Here we have 9 crystals of space group P2/m that contain selenium, and for each one the volume per atom and density of states near the Fermi level were calculated with PBE+D3(BJ), using VASP.

\begin{tabular}{lrr}
\hline
crystal & volume per atom (Å³) & DOS within 0.2 eV of the Fermi level (states/eV per atom) \\
\hline
ZrSnSe4 & 25.17 & 0.237 \\
NbSbSe4 & 24.09 & 0.218 \\
Al4Te3Se3 & 24.06 & 0.182 \\
ZrSnSe2S2 & 23.91 & 0.196 \\
VSbSe4 & 22.48 & 0.589 \\
ZrTaSe4 & 22.43 & 0.370 \\
TaPtSe4 & 21.73 & 0.551 \\
NbPtSe2S2 & 20.39 & 0.648 \\
VGaSe2S2 & 19.20 & 0.517 \\
\hline
\end{tabular}

If you run down the column, ZrSnSe4 has the largest volume per atom at 25.17 Å³, and VGaSe2S2 has the smallest at 19.20 Å³. Looking across the table, a higher density of states near the Fermi level tends to come with a smaller volume per atom.

An exception is ZrSnSe4: its density of states near the Fermi level is higher than that of Al4Te3Se3 (0.237 states/eV per atom against 0.182 states/eV per atom), yet its volume per atom is larger (25.17 Å³ against 24.06 Å³). Another exception shows up when you put VSbSe4 next to VGaSe2S2. The density of states near the Fermi level of VSbSe4 is higher, 0.589 states/eV per atom to 0.517 states/eV per atom, while its volume per atom is larger, 22.48 Å³ to 19.20 Å³. The mean volume per atom is 21.17 Å³ for the 3 crystals that contain sulfur and 23.33 Å³ for all the rest. These calculations don't tell us whether all of these crystals can actually be made, and some of them exist only on paper.